This entry collects the ionisation energy, electron affinity and band gap of 12 films with (11-20) faces. All values come from PBE calculations run in GPAW. Structural relaxation was done separately, with PBEsol, prior to the calculations reported here.

```
crystal           crystal structure   film  ionisation energy (eV)  electron affinity (eV)  band gap (eV)
CdSnAsP(11-20)                  R3m  8.5 Å                    4.89                    4.48            0.4
B2PN(11-20)                     R3m  8.7 Å                    4.62                    4.41            0.2
Hg2TeS(11-20)                  P3m1  8.8 Å                    5.25                    4.32            0.9
Al3GaO6(11-20)                  R-3  9.7 Å                    7.38                    4.19            3.2
Al2GaSb3(11-20)                P3m1  8.7 Å                    4.58                    3.88            0.7
Zn2PI(11-20)                   P3m1  8.1 Å                    5.37                    3.42            1.9
MgZnO2(11-20)                  P3m1  4.9 Å                    5.69                    3.41            2.3
HgZnTe2(11-20)                  R3m  4.4 Å                    5.09                    3.30            1.8
MgZnSe2(11-20)                 P3m1  4.1 Å                    6.21                    3.27            2.9
CaAlCuSb2(11-20)               P3m1  4.4 Å                    4.46                    3.19            1.3
BaAg2S2(11-20)                P-3m1  8.6 Å                    4.05                    2.89            1.2
KMgAs(11-20)                 P6_3mc  4.5 Å                    2.83                    1.86            1.0
```

At 7.38 eV, the ionisation energy of Al3GaO6(11-20) is the highest listed, whereas that of KMgAs(11-20), at 2.83 eV, is the lowest. Crystals with a larger band gap tend to have a higher ionisation energy as well, though the trend is not strict. Among the crystals that break the pattern are BaAg2S2(11-20) and CdSnAsP(11-20), where a larger band gap for BaAg2S2(11-20) (1.2 eV against 0.4 eV) goes with a lower ionisation energy (4.05 eV against 4.89 eV).